### Minimum direct gaps calculated for crystals that contain zinc

In this example, 11 crystals that contain zinc are compared. Their minimum direct gaps were calculated with G0W0@PBE, using VASP. The crystal structures used here had been relaxed beforehand with a different method, r2SCAN. The mean atomic mass is not calculated in the same way as the other columns. It is obtained from the formula alone.

| crystal | minimum direct gap (eV) | mean atomic mass (u) |
|---|---|---|
| ZnPbS2 (P-4m2) | 2.1 | 84.2 |
| ScZn2Se3F (P-6m2) | 2.4 | 61.7 |
| Zn3CdO4 (Cm) | 1.1 | 46.6 |
| Ba2ZnB2O6 (R-3m) | 5.7 | 41.6 |
| ZnO (rock salt) | 3.5 | 40.7 |
| CaZn2O3 (I-4m2) | 2.8 | 36.5 |
| MgZn3O4 (P3m1) | 2.6 | 35.6 |
| V2Zn2O7 (C2/m) | 3.9 | 31.3 |
| MgZnO2 (R3m) | 3.4 | 30.4 |
| ZnCdC2O6 (R-3) | 6.3 | 29.8 |
| ZnCO3 (R-3c) | 7.3 | 25.1 |

In general, the mean atomic mass tends to be lower where the minimum direct gap is larger. This is a tendency, not a strict rule. The trend does not hold everywhere. Compared with MgZn3O4, Ba2ZnB2O6 has a larger minimum direct gap (5.7 eV against 2.6 eV), but its mean atomic mass is higher (41.6 u against 35.6 u). The smallest minimum direct gap in this set, 1.1 eV, belongs to Zn3CdO4, and the largest minimum direct gap, 7.3 eV, belongs to ZnCO3.